**Density and volume per atom of crystals with the spinel structure from calculation**

The following table gives the density and volume per atom for 11 crystals with the spinel structure. These values come from rigid-ion Morse calculations carried out in LAMMPS. The mean atomic mass follows from the formula alone and does not depend on the calculations.

```json
[
  {"crystal": "Mg2GeO4", "density (g/cm³)": 4.24, "mean atomic mass (u)": 26, "volume per atom (Å³)": 10.4},
  {"crystal": "Mg2ZrO4", "density (g/cm³)": 3.95, "mean atomic mass (u)": 29, "volume per atom (Å³)": 12.2},
  {"crystal": "Co2SiO4", "density (g/cm³)": 5.14, "mean atomic mass (u)": 30, "volume per atom (Å³)": 9.7},
  {"crystal": "TiMn2O4", "density (g/cm³)": 4.47, "mean atomic mass (u)": 32, "volume per atom (Å³)": 11.8},
  {"crystal": "MnCr2O4", "density (g/cm³)": 4.81, "mean atomic mass (u)": 32, "volume per atom (Å³)": 11.0},
  {"crystal": "Cr2NiO4", "density (g/cm³)": 5.12, "mean atomic mass (u)": 32, "volume per atom (Å³)": 10.5},
  {"crystal": "Cr2CoO4", "density (g/cm³)": 5.11, "mean atomic mass (u)": 32, "volume per atom (Å³)": 10.5},
  {"crystal": "TiNi2O4", "density (g/cm³)": 5.15, "mean atomic mass (u)": 33, "volume per atom (Å³)": 10.6},
  {"crystal": "Mg2SnO4", "density (g/cm³)": 4.73, "mean atomic mass (u)": 33, "volume per atom (Å³)": 11.6},
  {"crystal": "Fe2CoO4", "density (g/cm³)": 5.40, "mean atomic mass (u)": 34, "volume per atom (Å³)": 10.3},
  {"crystal": "GeNi2O4", "density (g/cm³)": 5.95, "mean atomic mass (u)": 36, "volume per atom (Å³)": 10.1}
]
```

A larger volume per atom is, in most cases, accompanied by a lower density. Compared with Mg2GeO4, MnCr2O4 has a larger volume per atom (11.0 Å³ against 10.4 Å³) but a higher density (4.81 g/cm³ against 4.24 g/cm³), contrary to the trend. Heavier atoms make MnCr2O4 the denser of the two. With a mean atomic mass of 32 u against 26 u for Mg2GeO4, it is denser despite the larger volume per atom. The comparison of Fe2CoO4 with Co2SiO4 gives another counterexample. Of the two, Fe2CoO4 has the larger volume per atom, 10.3 Å³ against 9.7 Å³. Its density, however, is higher than that of Co2SiO4, 5.40 g/cm³ against 5.14 g/cm³. Despite occupying more volume per atom, Fe2CoO4 has the higher density. Its atoms are heavier on average, at 34 u compared with 30 u for Co2SiO4. The 3 crystals that contain cobalt have a mean volume per atom of 10.2 Å³, compared with 11.0 Å³ for the others. Mg2GeO4 and Cr2CoO4 have nearly the same volume per atom (10.4 Å³ and 10.5 Å³) but clearly different values of the density (4.24 g/cm³ and 5.11 g/cm³).